Calculated minimum direct gap and ionisation energy of films with (10-10) faces

For 6 films with (10-10) faces, the minimum direct gap and ionisation energy were calculated with PW91, using VASP. The results are given in the table below. The crystal structures had been relaxed with PBE before these calculations.

| crystal | crystal structure | film | minimum direct gap (eV) | ionisation energy (eV) |
|---|---|---|---|---|
| AlN(10-10) | wurtzite | 5.4 Å | 2.60 | 5.721 |
| SiC(10-10) | P6_3mc | 10.7 Å, H-capped | 2.59 | 5.050 |
| GaIn5P6(10-10) | P31m | 12.5 Å | 1.17 | 5.252 |
| SiGe3(10-10) | P6_3mc | 10.4 Å, H-capped | 0.83 | 4.502 |
| PbS(10-10) | P6_3mc | 10.7 Å | 0.82 | 5.007 |
| Pb4SeS3(10-10) | R-3m | 6.2 Å | 0.34 | 4.651 |

The largest minimum direct gap in the table belongs to AlN(10-10), at 2.60 eV, and the smallest to Pb4SeS3(10-10), at 0.34 eV. As a general tendency, the minimum direct gap is larger where the ionisation energy is higher.

The tendency does not hold for every pair. For GaIn5P6(10-10), the ionisation energy is higher than for SiC(10-10) (5.252 eV and 5.050 eV), but the minimum direct gap is smaller (1.17 eV and 2.59 eV). For SiC(10-10) and PbS(10-10), the ionisation energy is nearly equal (5.050 eV and 5.007 eV), while the minimum direct gap differs markedly (2.59 eV and 0.82 eV).